Below are 10 crystals of space group Imm2 with their minimum direct gaps. The values were calculated with LDA, using GPAW. The mean atomic mass is not an output of the calculations but is fixed by the formula.

\begin{tabular}{lrr}
\hline
crystal & minimum direct gap (eV) & mean atomic mass (u) \\
\hline
B3SbAs2 & 1.34 & 50.7 \\
LuScAlN3 & 1.03 & 48.2 \\
Al2GaAsP2 & 1.53 & 43.4 \\
Ga3AsP2 & 1.28 & 57.7 \\
P3N5 & 3.14 & 20.4 \\
CrWMo2O12 & 0.42 & 38.7 \\
Al3Sb2As & 1.06 & 66.6 \\
B3PN2 & 0.49 & 15.2 \\
Si4GeSn & 0.22 & 50.6 \\
Hg4PbSe5 & 0.68 & 140.4 \\
\hline
\end{tabular}

The mean atomic mass does not follow the minimum direct gap in any clear way in this set. For the 4 crystals that contain phosphorus, the minimum direct gap averages 1.61 eV. The remaining crystals average 0.79 eV. The minimum direct gap is largest for P3N5 (3.14 eV) and smallest for Si4GeSn (0.22 eV).